Table of Debye temperature, Poisson's ratio and elastic constant C12 for crystals that contain tin

This table collects calculated Debye temperature, Poisson's ratio and elastic constant C12 for 13 crystals that contain tin, obtained with LDA in CP2K. The mean atomic mass is not a calculated result but follows from the formula.

```
crystal	mean atomic mass (u)	elastic Debye temperature (K)	Poisson's ratio	C12 (GPa)
Ca2Sn (antifluorite)	66.3	269	0.236	17
CdSn3S4 (Pm-3m)	74.6	285	0.295	24
Cd2Sn2TeSe3 (P4/mmm)	103.3	239	0.292	28
SiSn (P-6m2)	73.4	335	0.234	39
Si3Ge2Sn (P3m1)	58.0	412	0.217	41
SnSb2Te2Se2 (R-3m)	110.8	205	0.326	42
Ge7Sn (P-43m)	78.4	336	0.212	43
Ag2HgSnSe4 (I-42m)	106.4	167	0.386	54
GeSnTe2 (P4/mmm)	111.6	262	0.207	59
GeSnSe2 (P4/mmm)	87.3	302	0.225	63
SnC (zinc blende)	65.4	510	0.208	99
SnSiO4 (F-43m)	35.1	370	0.394	102
SnO2 (Pa-3)	50.2	583	0.269	141
```

The highest Debye temperature in the table belongs to SnO2 (583 K), the lowest to Ag2HgSnSe4 (167 K). In this table, the mean atomic mass tends to fall as the Debye temperature rises. Ge7Sn has a higher Debye temperature than Ca2Sn (336 K against 269 K), yet its mean atomic mass is higher: 78.4 u against 66.3 u.